## Crystals of space group P4/mmm: band gap and effective electron mass

For 6 crystals of space group P4/mmm, band gap and effective electron mass were calculated with PBEsol, using FLEUR MaX-R8.1. The results are collected below.

| crystal | band gap (eV) | electron mass (mₑ) |
|---|---|---|
| YAlN2 | 0.5 | 0.1 |
| Sr2TiPbO6 | 0.3 | 0.2 |
| Cs2BrCl | 4.7 | 0.3 |
| SrTi2PbO6 | 1.9 | 0.6 |
| Ca2TiSnO6 | 1.8 | 0.6 |
| Cs2YAgCl6 | 0.4 | 0.7 |

Across these crystals, the band gap varies without a clear dependence on the effective electron mass.